# Computed Poisson's ratio, longitudinal speed of sound and transverse speed of sound for a set of crystals of space group Cm

The following table gathers calculated values of the Poisson's ratio, longitudinal speed of sound and transverse speed of sound for 8 crystals of space group Cm. All of them come from PET-OMat-S+D3(BJ) calculations carried out in UPET.

| crystal | Poisson's ratio | longitudinal speed of sound (km/s) | transverse speed of sound (km/s) |
|---|---|---|---|
| YSc2In3N6 | 0.250 | 6.901 | 4.0 |
| Ga2AsP | 0.252 | 5.302 | 3.1 |
| Al3B2SbAs4 | 0.307 | 5.396 | 2.8 |
| Al2In4SbAs5 | 0.297 | 4.193 | 2.3 |
| Mg2ZnAl3Sb3Te3 | 0.306 | 4.160 | 2.2 |
| CsRbK2Se6 | 0.277 | 2.695 | 1.5 |
| Cd3HgTe2SeS | 0.356 | 3.114 | 1.5 |
| Hg4Te3Se | 0.370 | 2.634 | 1.2 |

In this set, no crystal exceeds YSc2In3N6 in transverse speed of sound (4.0 km/s), and none falls below Hg4Te3Se (1.2 km/s). Crystals with a higher longitudinal speed of sound mostly show a higher transverse speed of sound too, even if a few do not follow this pattern. A counterexample is provided by Al3B2SbAs4 and Ga2AsP. With a longitudinal speed of sound of 5.396 km/s, Al3B2SbAs4 lies above Ga2AsP at 5.302 km/s, but its transverse speed of sound, at 2.8 km/s, is lower than the 3.1 km/s found for Ga2AsP. For the 3 crystals that contain selenium, the transverse speed of sound averages 1.4 km/s. The other crystals in the table average 2.9 km/s.